Change in volume per atom and density of states near the Fermi level of point defects in crystals that contain lutetium

The table that follows gathers 9 point defects in crystals that contain lutetium together with their change in volume per atom and density of states near the Fermi level. The values are not measured but calculated, with r2SCAN as implemented in the unnamed code.

```
crystal,crystal structure,defect,change in volume (%),DOS within 0.4 eV of the Fermi level (states/eV per atom)
Lu8Te,P-62m,"La-doped, cell of 27 atoms",1.1,0.94
LuS,rock salt,"Y-doped, cell of 32 atoms",0.6,0.39
LuCu5,F-43m,"Fe-doped, cell of 24 atoms",0.5,0.62
LuInAu2,Heusler,"Ag-doped, cell of 32 atoms",0.1,0.34
LuAl7Au3,R-3c,"Li-doped, cell of 44 atoms",-0.2,0.18
Lu2Ga8Co,P4/mmm,12.5% Al,-0.2,0.31
LuInPd,P-62m,11.1% Sn,-0.2,0.50
LuRuB4,Pbam,6.25% C,-0.8,0.21
LuH2,fluorite,"Ta-doped, cell of 24 atoms",-4.6,0.19
```

I find that density of states near the Fermi level and change in volume per atom tend to rise together: where the density of states near the Fermi level is higher, the change in volume per atom is usually larger as well. Consider LuInPd with 11.1% Sn and Ag-doped LuInAu2. The density of states near the Fermi level is 0.50 states/eV per atom for LuInPd with 11.1% Sn and 0.34 states/eV per atom for Ag-doped LuInAu2, so LuInPd with 11.1% Sn has the higher density of states near the Fermi level. Its change in volume per atom, however, is smaller: -0.2 %, as against 0.1 %. The largest change in volume per atom in the table belongs to La-doped Lu8Te and the smallest to Ta-doped LuH2.